### Calculated volume per atom and density of crystals that contain hafnium

In this section we turn to 10 crystals that contain hafnium, whose volume per atom and density were calculated with PET-OMAD-S using UPET 0.3.1 and are set out in the table below. The mean atomic mass in the table is not a result of the calculations but follows directly from the chemical formula.

| crystal | volume per atom (Å³) | mean atomic mass (u) | density (g/cm³) |
|---|---|---|---|
| HfTa3C4 (I4/mmm) | 11.20 | 96.17 | 14.25 |
| Hf3NbC4 (Pm-3m) | 11.88 | 84.55 | 11.81 |
| HfNb4C3 (P6_3/mmc) | 13.47 | 73.27 | 9.03 |
| HfNbO4 (P-4m2) | 10.55 | 55.90 | 8.80 |
| HfTa2Si3C6 (P3m1) | 12.47 | 58.06 | 7.73 |
| ZrHfSe4 (R-3m) | 21.13 | 97.60 | 7.67 |
| HfGe2Pb (P-4m2) | 29.84 | 132.74 | 7.39 |
| Sr2ZrHfO6 (P4/mbm) | 13.55 | 54.09 | 6.63 |
| ZrHf2TiO8 (C222) | 13.27 | 52.01 | 6.51 |
| HfSn3S8 (R-3m) | 22.85 | 65.92 | 4.79 |

The volumes per atom range from 10.55 Å³ for HfNbO4 up to 29.84 Å³ for HfGe2Pb. Comparing the density with the volume per atom, one finds that a higher density goes with a smaller volume per atom in most of the table. The tendency does not hold everywhere. Compared with ZrHf2TiO8, ZrHfSe4 has the higher density (7.67 g/cm³ against 6.51 g/cm³) but a volume per atom that is larger, 21.13 Å³ against 13.27 Å³. The comparison between ZrHfSe4 and ZrHf2TiO8 shows that a larger volume per atom does not by itself mean a lower density. The atoms of ZrHfSe4 have a mean mass of 97.60 u, those of ZrHf2TiO8 only 52.01 u, and since density is mean atomic mass divided by volume per atom, this heavier mass makes ZrHfSe4 the denser of the two.